### Summary of maximum atomic spin moment and gap between filled and empty levels for point defects in crystals that contain silicon

This memo reports the maximum atomic spin moment and gap between filled and empty levels of 11 point defects in crystals that contain silicon. All values were calculated with HSE06 using the unnamed plane-wave code. Structural relaxation was carried out in advance with PBEsol, not with the method used for the values reported here.

```
crystal,crystal structure,defect,max. spin moment of an atom (μB),gap between filled and empty levels (eV)
SiGeO4,C2,"Bi-doped, cell of 36 atoms",0.20,1.6
ScInSi2O7,C2,"Ga-doped, cell of 33 atoms",0.38,1.5
Si3N4,P6_3/m,"Sb-doped, cell of 42 atoms",0.16,1.3
Mg3ZnSi4N8,P1,"N interstitial, cell of 33 atoms",0.20,2.2
Zn4SiSnO8,I-4,"Li-doped, cell of 28 atoms",0.31,0.2
TiSiO4,C2,"Bi-doped, cell of 36 atoms",0.28,1.8
TiSi2Ge3N8,Pm,"C-doped, cell of 42 atoms",0.38,2.0
Si2GeN4,Pm,"Ge vacancy (site 2 of 2), cell of 41 atoms",0.63,1.1
SiC,zinc blende,"In-doped, cell of 54 atoms",0.10,0.0
MgZnSi2N4,Pc,"Mg vacancy, cell of 31 atoms",0.47,0.2
SiGeSn2O8,P2,"Al-doped, cell of 48 atoms",0.22,0.3
```

From these data, no systematic connection between maximum atomic spin moment and gap between filled and empty levels can be identified.